### Calculated density, density of states near the Fermi level and volume per atom for crystals of space group I4/mmm

The table lists the density, density of states near the Fermi level and volume per atom of 11 crystals of space group I4/mmm, calculated with PBEsol in VASP. Of the quantities shown, the mean atomic mass is the one set by the formula alone.

| crystal | density (g/cm³) | DOS within 0.2 eV of the Fermi level (states/eV per atom) | mean atomic mass (u) | volume per atom (Å³) |
|---|---|---|---|---|
| Li2BC2 | 1.702 | 0.3 | 10 | 9.5 |
| Mg2InPO2 | 4.350 | 0.1 | 38 | 14.4 |
| NiSi2 | 5.103 | 0.5 | 38 | 12.5 |
| Cu | 9.253 | 0.3 | 64 | 11.4 |
| ZrHf3C2N2 | 11.851 | 0.2 | 85 | 11.9 |
| Cu3Pt | 12.943 | 0.3 | 96 | 12.4 |
| Nb3Ag4 | 9.840 | 0.7 | 101 | 17.1 |
| EuRh2As2 | 9.395 | 0.9 | 102 | 17.9 |
| Fe2CoPt5 | 17.243 | 0.8 | 143 | 13.8 |
| Pt5Rh3 | 18.459 | 1.7 | 161 | 14.4 |
| Hf3Pt4 | 17.710 | 0.6 | 188 | 17.6 |

The largest volume per atom in the table belongs to EuRh2As2, at 17.9 Å³, and the smallest to Li2BC2, at 9.5 Å³. The volume per atom and the mean atomic mass mostly rise together across the table. Mg2InPO2 and Cu3Pt run against this tendency: Mg2InPO2 has the larger volume per atom (14.4 Å³ against 12.4 Å³), yet its mean atomic mass is lower, 38 u against 96 u. EuRh2As2 and Hf3Pt4 match closely in volume per atom (17.9 Å³, 17.6 Å³) yet not in mean atomic mass (102 u, 188 u).